This table holds calculated values of the density of states near the Fermi level and work function for 14 films with (001) faces. All calculations used PBE and were run in GPAW 26.7.0. We did not relax the structures with the same method: that step was done with LDA.

| crystal | crystal structure | film | DOS within 0.2 eV of the Fermi level (states/eV per atom) | work function (eV) |
|---|---|---|---|---|
| NbC(001) | rock salt | 13.3 Å | 0.3 | 3.6 |
| In(001) | fcc | 9.2 Å | 0.4 | 4.0 |
| TiB(001) | Pnma | 4.5 Å | 1.0 | 3.9 |
| Al5Cu(001) | P2/m | 20.0 Å | 0.4 | 4.0 |
| Ag2PdSn(001) | Pmmn | 10.3 Å | 0.3 | 4.4 |
| Hf2Ta3(001) | C2/m | 8.7 Å | 1.2 | 3.6 |
| CuS(001) | Cmcm | 5.3 Å | 1.0 | 5.3 |
| Co2C(001) | Pnnm | 7.1 Å | 1.4 | 5.1 |
| CaGe(001) | Cmcm | 7.9 Å | 0.4 | 3.5 |
| Al2CoRu(001) | P2_1 | 4.7 Å | 1.1 | 4.3 |
| TiSi(001) | Pnma | 7.4 Å | 1.0 | 4.1 |
| MnSe(001) | – | 10 Å, Mn at the surface | 0.8 | 4.0 |
| Ni2CuAg(001) | – | 8 Å, Ag at the surface | 1.0 | 4.3 |
| Co2NiSi6(001) | Immm | 11.2 Å | 0.4 | 4.9 |

The work function ranges from 3.5 eV for CaGe(001) to 5.3 eV for CuS(001). For these crystals, knowing the density of states near the Fermi level tells you little about the work function. For the 3 entries that contain cobalt, the work function averages 4.8 eV. The remaining entries average 4.1 eV.